We calculate the band gaps of 9 crystals of space group R-3m with r2SCANh in VASP and collect the values in the table below. The structures come from a prior relaxation with PBEsol. Unlike the other columns, the mean atomic mass follows directly from the formula.

```
crystal     band gap (eV)  mean atomic mass (u)
LiHF2                10.1                  11.5
NaCoO2                3.2                  28.5
AlCuO2                3.2                  30.6
RbLaSe2               3.1                  95.6
RbLuSe2               2.8                 104.6
RbScSe2               2.3                  72.1
Al4C3                 2.3                  20.6
Sc3Al2N5              1.5                  25.9
Li4TaCo3O8            0.4                  32.1
```

LiHF2 has the largest band gap in the table, 10.1 eV, and Li4TaCo3O8 the smallest, 0.4 eV. Across these crystals, the mean atomic mass does not follow the band gap in any clear way.